Table 1 lists the effective hole mass, effective electron mass and band gap of 11 crystals that contain boron, calculated at the PBE+D3(BJ) level with CP2K 2026.2. Structural relaxation had been carried out beforehand with PBEsol. From the formula alone, the mean atomic mass is fixed, so it is not a computed result.

| crystal | structure | hole mass (mₑ) | electron mass (mₑ) | mean atomic mass (u) | band gap (eV) |
|---|---|---|---|---|---|
| GaBTeO2 | Cc | 0.416 | 0.24 | 48 | 1.04 |
| GaB3P4 | P-43m | 0.246 | 0.24 | 28 | 0.46 |
| GaBP2 | P-4m2 | 0.242 | 0.25 | 36 | 0.37 |
| Ga3BP4 | P-43m | 0.313 | 0.29 | 43 | 1.19 |
| BP | zinc blende | 0.283 | 0.30 | 21 | 1.36 |
| Al3In2BN6 | P1 | 1.825 | 0.30 | 34 | 2.36 |
| B2SbP | R3m | 0.260 | 0.30 | 44 | 0.39 |
| GaBSeO2 | Ima2 | 2.481 | 0.36 | 38 | 0.88 |
| GaBSO2 | Ima2 | 3.256 | 0.37 | 29 | 1.60 |
| Al3InB2N6 | P1 | 0.930 | 0.44 | 25 | 3.26 |
| AlGaB2N4 | Cm | 0.689 | 0.73 | 22 | 4.02 |

The 3 crystals that contain aluminium have a mean effective electron mass of 0.49 mₑ, compared with 0.29 mₑ for the rest. A larger band gap is, for most entries, accompanied by a larger effective electron mass. Exceptions do occur. GaBTeO2 has a larger band gap than B2SbP (1.04 eV against 0.39 eV), yet its effective electron mass is smaller (0.24 mₑ against 0.30 mₑ). Nor does the tendency hold for Ga3BP4 and GaBSeO2. Here the band gap of Ga3BP4, 1.19 eV, is larger than the 0.88 eV of GaBSeO2, but the corresponding effective electron mass values are 0.29 mₑ and 0.36 mₑ, so the effective electron mass of Ga3BP4 is smaller.